## Calculated band gap and density for crystals of space group Cmcm that contain silver

We take 16 crystals of space group Cmcm that contain silver and compare their band gap and density, calculated with PBEsol using GPAW 26.7.0.

| crystal | band gap (eV) | density (g/cm³) |
|---|---|---|
| LiAgS | 1.66 | 4.41 |
| CsAgCl2 | 2.22 | 4.54 |
| CsAg2Br3 | 2.07 | 4.94 |
| AgBiSCl2 | 1.03 | 6.01 |
| CdAgPO4 | 0.91 | 6.05 |
| Ag2AuCl3 | 0.18 | 6.76 |
| Ag2S | 0.93 | 7.10 |
| CuAgSe | 0.00 | 7.21 |
| MgAg2 | 0.00 | 7.71 |
| AgAuS | 0.36 | 9.31 |
| AgAuO2 | 0.00 | 9.56 |
| AgAuTe | 0.00 | 9.72 |
| NiCuAg | 0.00 | 9.94 |
| Ag | 0.00 | 10.27 |
| Cu3Ag3Pt | 0.00 | 11.83 |
| AgAu2Sn | 0.00 | 13.85 |

The density spans from LiAgS, at 4.41 g/cm³, to AgAu2Sn, at 13.85 g/cm³. On the whole, the crystals with a larger band gap are the ones with a lower density.

AgAuS breaks this: its band gap is larger than that of CuAgSe, 0.36 eV against 0.00 eV, yet its density is higher, 9.31 g/cm³ against 7.21 g/cm³. The 3 crystals that contain chlorine have a mean density of 5.77 g/cm³. For the others it is 8.61 g/cm³. With PBEsol, calculated band gaps tend to come out smaller than the measured values.